We calculated formation energy and minimum direct gap for 9 crystals of two elements with optB88-vdW, running SIESTA. The values follow.

```
crystal    structure  formation energy (eV/atom)  minimum direct gap (eV)
ZrO2            C2/m                       -3.78                    4.474
TiO2        P4_2/nmc                       -3.34                    2.457
Ta2O5         I4/mmm                       -2.96                    1.586
LiCl       rock salt                       -2.15                    6.433
PbO             Pbcm                       -1.26                    1.963
CdS         wurtzite                       -0.80                    1.135
AlAs     zinc blende                       -0.62                    1.844
GeTe       rock salt                       -0.12                    0.512
SiGe            Imm2                        0.03                    0.585
```

A higher formation energy tends to go with a smaller minimum direct gap, with some exceptions. The tendency fails for LiCl and TiO2: formation energy -2.15 eV/atom against -3.34 eV/atom, minimum direct gap 6.433 eV against 2.457 eV. The crystal with the higher formation energy, LiCl, has the larger minimum direct gap. PbO and Ta2O5 are also an exception: PbO has the higher formation energy (-1.26 eV/atom against -2.96 eV/atom), yet its minimum direct gap is larger (1.963 eV against 1.586 eV). Of all entries, LiCl has the largest minimum direct gap (6.433 eV) and GeTe the smallest (0.512 eV).